# Minimum direct gaps of crystals that contain iodine

We begin with a table of 6 crystals that contain iodine and their minimum direct gaps. The values come from calculations with rev-vdW-DF2, carried out in Quantum ESPRESSO. We should keep in mind that the mean atomic mass is taken from the formula. It is not a calculated result.

```
crystal         mean atomic mass (u)  minimum direct gap (eV)
KI (Cmcm)                      83.00                     3.63
Na2ICl (Amm2)                  52.08                     3.20
Sr3SnI8 (P3m1)                116.40                     2.06
Ge3SnI8 (P3m1)                112.65                     1.61
SeSI4 (Cmmm)                  103.11                     0.75
Pb2AsI (Amm2)                 154.06                     0.42
```

There is a tendency in the table for the minimum direct gap to be smaller where the mean atomic mass is higher. We should not read too much into this tendency. For Sr3SnI8 the mean atomic mass is 116.40 u and for SeSI4 it is 103.11 u, so Sr3SnI8 has the higher mean atomic mass. Its minimum direct gap, however, is larger, at 2.06 eV against 0.75 eV. Of all the crystals listed, KI has the largest minimum direct gap, at 3.63 eV. The smallest minimum direct gap belongs to Pb2AsI, at 0.42 eV.